**Table of minimum direct gap and mean nearest-neighbour distance for crystals of space group Cm**

For 19 crystals of space group Cm, the minimum direct gap and mean nearest-neighbour distance were calculated with PBEsol using VASP, and the results are given below. Mean atomic masses are taken from the formulas, while all other values are calculated.

```
crystal      minimum direct gap (eV)  mean atomic mass (u)  mean nearest-neighbour distance (Å)
Hg3PbTe4                         0.7                 164.9                                 2.83
Zn4HgSe2S3                       0.2                  71.6                                 2.37
Al3In2Sb2P3                      0.9                  64.7                                 2.47
Mg2Al3GaO8                       3.4                  23.4                                 1.90
MgVPO6                           2.2                  22.5                                 1.65
Si7Ge4Sn                         0.2                  50.5                                 2.39
Y3Sc2Ga3N8                       1.4                  42.4                                 2.04
CaInTlN2                         0.3                  77.5                                 2.32
Al3GaIn2P6                       1.5                  47.2                                 2.39
Li3AuH4O4                        2.8                  23.8                                 1.33
AlGa3Sb4                         0.2                  90.4                                 2.65
MgZrAl4N6                        3.5                  25.6                                 1.91
Y3ScSi6N8O6                      3.0                  28.7                                 1.78
InB5As6                          0.9                  51.5                                 2.11
Y2Sc2AlN5                        0.8                  36.5                                 2.15
MgZn3Te4                         1.3                  91.4                                 2.65
Sc3Al4GaN8                       3.2                  26.5                                 1.93
Al7GaN8                          3.8                  23.2                                 1.89
Zr3GeO8                          3.9                  39.5                                 1.98
```

The largest mean nearest-neighbour distance in the table belongs to Hg3PbTe4 (2.83 Å), the smallest to Li3AuH4O4 (1.33 Å). Where the mean atomic mass is higher, the mean nearest-neighbour distance is usually larger too. Against this tendency, CaInTlN2 combines a higher mean atomic mass than Si7Ge4Sn (77.5 u against 50.5 u) with a mean nearest-neighbour distance that is smaller (2.32 Å against 2.39 Å).